### Computed Young's modulus and band gap for crystals that contain aluminium

The table lists the Young's modulus and band gap of 6 crystals that contain aluminium, as calculated with PBEsol in GPAW 26.7.0.

```
crystal	structure	Young's modulus (GPa)	band gap (eV)
AlGaNi2	Heusler	167.9	0.000
ZrAl3	Cu3Au type	176.2	0.000
NbAl2	P6/mmm	164.5	0.000
AlBP2	P-4m2	183.5	0.505
AlIn2N3	Immm	296.8	0.898
Al3In2AsP4	Imm2	99.2	1.349
```

The band gap and the Young's modulus do not appear to be related in any clear way here.

Calculations with PBEsol usually give band gaps smaller than measured ones.